The values of elastic constants C13 shown here for 17 crystals that contain selenium were obtained from calculations with PBE+D3(BJ), run in VASP. The mean atomic mass depends only on the formula of a crystal and is therefore not part of the calculated results.

| crystal | structure | C13 (GPa) | mean atomic mass (u) |
|---|---|---|---|
| Hf3Se5S | P3m1 | 9.0 | 106.9 |
| MoSeS | R3m | 17.2 | 69.0 |
| ZnSe | wurtzite | 36.5 | 72.2 |
| ReWTeSe3 | P3m1 | 24.2 | 122.4 |
| Sc2TeSe2 | R3m | 15.4 | 75.1 |
| WTeSe | P-6m2 | 14.7 | 130.1 |
| GaInSe2 | P-3m1 | 10.9 | 85.6 |
| Mo2Se3S | P-3m1 | 12.8 | 76.8 |
| SbAsTeSe2 | R3m | 28.6 | 96.4 |
| Sn2Se3S | P3m1 | 16.9 | 84.4 |
| Nb2SeS3 | P3m1 | 13.3 | 60.2 |
| ZrHfSe4 | P-3m1 | 9.3 | 97.6 |
| Zr3HfSe8 | P-3m1 | 8.2 | 90.3 |
| Ga2SeS | P6_3mc | 9.5 | 62.6 |
| Bi4Te3Se3 | R-3m | 27.3 | 145.6 |
| WSeS | P6_3mc | 12.2 | 98.3 |
| In2Se2S | P-3m1 | 15.1 | 83.9 |

Among these crystals, ZnSe has the highest elastic constant C13, 36.5 GPa, and Zr3HfSe8 has the lowest, 8.2 GPa. No clear connection between mean atomic mass and elastic constant C13 can be seen among these crystals. The mean elastic constant C13 is 8.8 GPa for the 3 crystals that contain hafnium and 18.2 GPa for all other entries. Although the mean atomic mass of SbAsTeSe2 (96.4 u) is close to that of WSeS (98.3 u), the two differ noticeably in elastic constant C13, with 28.6 GPa against 12.2 GPa.